**Computed values of density, mean nearest-neighbour distance, effective electron mass and formation energy for crystals that contain bromine**

In the table I have put together the density, mean nearest-neighbour distance, effective electron mass and formation energy of 6 crystals that contain bromine. I calculated every value myself in VASP at the rVV10 level.

| crystal | density (g/cm³) | mean nearest-neighbour distance (Å) | electron mass (mₑ) | formation energy (eV/atom) |
|---|---|---|---|---|
| CaHfBr6 (Pmma) | 5.226 | 2.846 | 0.83 | -1.79 |
| ThCa2HfBr12 (Pmm2) | 5.212 | 2.916 | 1.15 | -1.95 |
| AlGaS2Br2 (Pmm2) | 3.824 | 2.472 | 0.83 | -1.01 |
| H3CBr (P2_1/c) | 2.394 | 1.269 | 1.40 | -0.26 |
| SnH22C16Br6N2F2 (P-1) | 2.451 | 1.337 | 2.24 | -0.38 |
| SiH22C16Br6N2F2 (P-1) | 2.285 | 1.317 | 2.16 | -0.36 |

The 3 crystals that contain carbon have a mean effective electron mass of 1.93 mₑ, while the others have a mean of 0.94 mₑ. As far as I can see, the effective electron mass tends to be smaller where the density is higher, with some exceptions. An example that breaks the pattern is ThCa2HfBr12 compared with AlGaS2Br2. Its density (5.212 g/cm³) is higher than that of AlGaS2Br2 (3.824 g/cm³), and still its effective electron mass (1.15 mₑ) is larger than the 0.83 mₑ of AlGaS2Br2.